Survey of density and mean nearest-neighbour distance across crystals of two elements

Listed below are the density and mean nearest-neighbour distance of 15 crystals of two elements, as obtained from calculations at the MACE-MPA-0 level with MACE. The mean atomic mass is determined by the formula of each crystal and is therefore independent of the calculations.

| crystal | structure | density (g/cm³) | mean nearest-neighbour distance (Å) | mean atomic mass (u) |
|---|---|---|---|---|
| MnBe3 | Cu3Au type | 4.107 | 2.2714 | 20 |
| TiO2 | P4_2/mnm | 4.139 | 1.9600 | 27 |
| Mg3P2 | Pn-3m | 2.071 | 2.5991 | 27 |
| MnSi | zinc blende | 3.659 | 2.3044 | 42 |
| AlCo3 | P-3m1 | 7.253 | 2.4722 | 51 |
| ZrSe | rock salt | 6.864 | 2.7407 | 85 |
| TiMo5 | P4/mmm | 9.259 | 2.7237 | 88 |
| HfGe2 | Cmcm | 10.045 | 2.6873 | 108 |
| CaTl | CsCl type | 6.842 | 3.3777 | 122 |
| WMo2 | Fmmm | 13.164 | 2.7320 | 125 |
| LaSn2 | Cmmm | 7.178 | 3.2268 | 125 |
| TaRu | P4/mmm | 14.609 | 2.7634 | 141 |
| YHg | CsCl type | 9.270 | 3.2295 | 145 |
| CuPt2 | I4/mmm | 17.363 | 2.6761 | 151 |
| Au5Pd | R32 | 17.154 | 2.8984 | 182 |

With a mean nearest-neighbour distance of 3.3777 Å, CaTl stands at the top of the set. TiO2 stands at the bottom, with 1.9600 Å. Crystals with a larger mean nearest-neighbour distance tend to have a higher mean atomic mass as well, although the trend is not without exceptions. One departure from the trend concerns CaTl and CuPt2. With 3.3777 Å against 2.6761 Å, CaTl has the larger mean nearest-neighbour distance, but its mean atomic mass (122 u) is lower than that of CuPt2 (151 u).